**Calculated electron affinity, minimum direct gap and ionisation energy of films with (11-20) faces**

Each row of the table is one of 7 films with (11-20) faces. The columns give electron affinity, minimum direct gap and ionisation energy, calculated with PBE and the program SIESTA. The crystal structures were relaxed beforehand with PBEsol.

```
crystal	crystal structure	film	electron affinity (eV)	minimum direct gap (eV)	ionisation energy (eV)
CdHg2Te3(11-20)	P3m1	4.6 Å	3.3	1.9	5.13
Si2Sn(11-20)	P3m1	8.2 Å, H-capped	3.4	1.2	4.59
Al2Ga2InSb5(11-20)	R3m	4.4 Å	3.5	1.5	4.77
GeTe(11-20)	R3m	8.3 Å	3.9	0.7	4.51
In3AsPN(11-20)	P3m1	8.0 Å	4.2	0.7	4.92
AlGaO3(11-20)	R-3	7.3 Å	4.6	2.3	6.98
GaInS3(11-20)	R3c	12.7 Å	5.0	1.5	6.49
```

We now average the minimum direct gap over two groups. For the 3 crystals that contain gallium, the mean is 1.8 eV. For all others it is 1.1 eV. The ionisation energy and the minimum direct gap go roughly hand in hand here. A higher ionisation energy generally comes with a larger minimum direct gap. An exception to the trend: In3AsPN(11-20) has a higher ionisation energy than Si2Sn(11-20) (4.92 eV against 4.59 eV), but a smaller minimum direct gap (0.7 eV against 1.2 eV).